Each row gives the calculated formation energy, minimum direct gap and lattice parameter a for one of 7 crystals of space group F-43m that contain oxygen. The calculations used WC, run in GPAW.

| crystal | formation energy (eV/atom) | minimum direct gap (eV) | a (Å) |
|---|---|---|---|
| ZrSiO4 | -3.01 | 5.15 | 8.25 |
| Sc4ZnCdO8 | -2.94 | 3.03 | 8.83 |
| ZnAl4CdO8 | -2.58 | 3.18 | 8.26 |
| ZnGa4CdO8 | -1.77 | 1.89 | 8.53 |
| SiSn6O8 | -1.60 | 1.60 | 10.28 |
| SiGe6O8 | -1.50 | 2.44 | 9.83 |
| SiPb6O8 | -1.45 | 2.30 | 10.56 |

No crystal in the table exceeds the lattice parameter a of SiPb6O8, which is 10.56 Å. None falls below that of ZrSiO4, which is 8.25 Å. Crystals with a larger lattice parameter a tend to have a higher formation energy as well.

Compare Sc4ZnCdO8 and ZnAl4CdO8. The lattice parameter a is larger for Sc4ZnCdO8 (8.83 Å) than for ZnAl4CdO8 (8.26 Å), while the formation energy is lower for Sc4ZnCdO8 (-2.94 eV/atom) than for ZnAl4CdO8 (-2.58 eV/atom). Replacing one element by the next member of its group raises the lattice parameter a at each step: SiGe6O8 9.83 Å, SiSn6O8 10.28 Å, SiPb6O8 10.56 Å. Not all of these crystals need be attainable in practice. Calculations of this type cannot decide that, and some exist only on paper.